Calculated distance to the site's neighbours and change in volume per atom of point defects in crystals that contain nickel

Using MACE at the MACE-MPA-0 level, we obtain the distance to the site's neighbours and change in volume per atom of 10 point defects in crystals that contain nickel, listed in the table.

| crystal | crystal structure | defect | mean distance to neighbours (Å) | change in volume (%) |
|---|---|---|---|---|
| Li6NiCl8 | Fm-3m | 16.7% Zn | 2.71 | 18.65 |
| Ni3PtSi4 | P4mm | 8.33% Co | 2.51 | −0.09 |
| Ni7Si4 | P-6m2 | 25% Al | 2.25 | 2.30 |
| MnFeNi6 | Fm-3m | Pd-doped, cell of 32 atoms | 2.57 | 1.47 |
| Fe3CoNi2 | P4/mmm | 8.33% Ru, +1% biaxial strain in the (001) plane | 2.56 | 0.85 |
| Al6Ni3PtRu2 | P4/mmm | 16.7% Ge | 2.84 | 1.53 |
| ZrNi4As2 | P4_2/mnm | 12.5% Al | 2.53 | 2.43 |
| Ni2B | I4/mcm | 12.5% Ga | 2.31 | 5.15 |
| LaNiSi | I4_1md | Zn-doped, −1.5% biaxial strain in the (001) plane, cell of 30 atoms | 2.48 | 0.85 |
| NiPtIr2Si4 | Pm | Sb-doped, cell of 32 atoms | 2.68 | 2.14 |

In this table the change in volume per atom and the distance to the site's neighbours show no clear relation. The mean distance to the site's neighbours is 2.68 Å among the 3 crystals that contain platinum and 2.49 Å among the others. The largest value of the distance to the site's neighbours belongs to Al6Ni3PtRu2 with 16.7% Ge (2.84 Å) and the smallest to Ni7Si4 with 25% Al (2.25 Å).